### Computed maximum zone-centre phonon frequency without LO shift and Poisson's ratio of crystals of space group Cm

This table holds 18 crystals of space group Cm. Its columns give the maximum zone-centre phonon frequency without LO shift and Poisson's ratio. All values came from PET-OMat-S calculations in UPET 0.3.1.

| crystal | max. phonon at Γ, no LO shift (cm⁻¹) | Poisson's ratio |
|---|---|---|
| ZnCdHgS3 | 294.4 | 0.33 |
| AlGa2SbAs2 | 338.2 | 0.24 |
| Fe3CoPt3 | 243.4 | 0.32 |
| MnCoPt2B2 | 515.1 | 0.37 |
| Co2Ni | 286.5 | 0.27 |
| CaCu2SnSe3S | 306.8 | 0.38 |
| MnCoNi2B2 | 519.3 | 0.31 |
| Ga5BiSb4 | 209.6 | 0.23 |
| AlGa4InSb6 | 301.7 | 0.25 |
| VMoH | 1439.4 | 0.36 |
| ZrCr4Mo3N8 | 658.8 | 0.24 |
| Mg2Cd2TeSe3 | 277.9 | 0.34 |
| Co4NiCu5 | 279.2 | 0.34 |
| Ge6SnTe6Se | 179.2 | 0.25 |
| Si6SnC | 720.8 | 0.26 |
| Fe3CoNiPd | 263.5 | 0.33 |
| YSc3GaN5 | 604.7 | 0.29 |
| AlIn5Sb6 | 277.2 | 0.31 |

Maximum zone-centre phonon frequency without LO shift and Poisson's ratio showed no clear relation in this table. CaCu2SnSe3S and AlGa4InSb6 had nearly the same maximum zone-centre phonon frequency without LO shift, 306.8 cm⁻¹ and 301.7 cm⁻¹. Their Poisson's ratio differed clearly: 0.38 against 0.25. The maximum zone-centre phonon frequency without LO shift ranged from 179.2 cm⁻¹ for Ge6SnTe6Se to 1439.4 cm⁻¹ for VMoH.